The table lists the electron affinity, minimum direct gap and ionisation energy of 9 films that contain oxygen, all calculated with PBEsol in VASP 6.6.1. The structures used here come from an earlier relaxation with PBE.

| crystal | crystal structure | film | electron affinity (eV) | minimum direct gap (eV) | ionisation energy (eV) |
|---|---|---|---|---|---|
| Rh2O3(0001) | R-3c | 18.7 Å | 4.59 | 0.406 | 5.00 |
| MgZn2O3(110) | Cmc2_1 | 9.7 Å | 3.96 | 1.814 | 5.75 |
| ZrO2(010) | P2_1/c | 10.5 Å | 1.54 | 2.119 | 3.66 |
| InCuO2(11-20) | R3m | 3.5 Å | 4.45 | 1.043 | 5.27 |
| Ge2N2O(010) | Cmc2_1 | 11.7 Å | 5.06 | 1.612 | 6.67 |
| TiO2(001) | I4_1/amd | 7.3 Å | 4.79 | 1.848 | 6.31 |
| LaLuO3(11-20) | P3m1 | 3.8 Å | 1.63 | 3.144 | 4.65 |
| K2Si2Pb2O7(10-10) | P-3 | 9.9 Å | 1.42 | 3.285 | 4.58 |
| Pb2ClOF(110) | Cmme | 8.0 Å | 3.08 | 2.513 | 5.58 |

K2Si2Pb2O7(10-10) has the largest minimum direct gap in the table, 3.285 eV, and Rh2O3(0001) has the smallest, at 0.406 eV. There is a tendency for the minimum direct gap to be smaller in crystals whose electron affinity is larger. The tendency does not hold for Ge2N2O(010) and Rh2O3(0001). The electron affinity of Ge2N2O(010) is larger (5.06 eV against 4.59 eV), but its minimum direct gap is larger (1.612 eV against 0.406 eV).